Calculated Fermi velocity and density of states near the Fermi level of crystals that contain aluminium

The table below lists the Fermi velocity and density of states near the Fermi level of 11 crystals that contain aluminium, as calculated with PBEsol in SIESTA 5.4.2. The calculations start from structures that had already been relaxed at the r2SCAN level.

```
crystal      structure  mean Fermi velocity (×10⁵ m/s)  DOS within 0.2 eV of the Fermi level (states/eV per atom)
MgAlAg2        Heusler                          13.212                                                       0.21
AlCu           WC type                           8.318                                                       0.24
AlHgO2            R-3m                           3.536                                                       0.39
Al2Pt     antifluorite                           9.957                                                       0.39
AlCoCuW           P4mm                           3.525                                                       0.58
AlNi2Au          F-43m                           5.201                                                       0.62
NbAlCuRh          P4mm                           3.998                                                       0.63
NbAlRhRu          P4mm                           3.975                                                       0.65
TiAl2Ag           P3m1                           2.392                                                       0.92
TiAl2Co            R3m                           2.229                                                       0.99
Nb3Al             Immm                           3.184                                                       1.01
```

- In general, a higher density of states near the Fermi level goes together with a lower Fermi velocity in this set, although the relation is not strict.
- The tendency does not hold for AlNi2Au and AlHgO2. With a density of states near the Fermi level of 0.62 states/eV per atom, AlNi2Au exceeds AlHgO2 (0.39 states/eV per atom) in this respect, but its Fermi velocity of 5.201 ×10⁵ m/s is higher than that of AlHgO2, which is 3.536 ×10⁵ m/s.
- A further exception is NbAlCuRh, whose density of states near the Fermi level is higher than that of AlCoCuW (0.63 states/eV per atom against 0.58 states/eV per atom), yet whose Fermi velocity, at 3.998 ×10⁵ m/s, is higher than the 3.525 ×10⁵ m/s found for AlCoCuW.